# Band gap and effective electron mass, calculated for crystals that contain nitrogen

The table lists the band gap and effective electron mass of 6 crystals that contain nitrogen, calculated with LDA in SIESTA. All structures were relaxed with PBE before these calculations. Mean atomic masses are given for reference and follow from the formulae.

```
crystal            mean atomic mass (u)  band gap (eV)  electron mass (mₑ)
TaN (I4_1md)                      97.48          0.512               0.452
Sc2AlInN4 (I-4m2)                 35.97          1.389               0.454
Hf3Ti3N8 (Imm2)                   56.51          0.774               0.380
Si3N4 (P31c)                      20.04          4.436               0.692
Mg3PN (Pnma)                      23.58          1.562               0.269
Ta3N5 (Cmcm)                      76.61          1.062               0.383
```

The band gap of Si3N4 is the largest in the table, at 4.436 eV, and that of TaN the smallest, at 0.512 eV. Where the band gap is larger, the mean atomic mass is mostly lower. Compare Ta3N5 with Hf3Ti3N8: the band gap is 1.062 eV against 0.774 eV, so larger for Ta3N5, while the mean atomic mass of Ta3N5 is higher, 76.61 u against 56.51 u.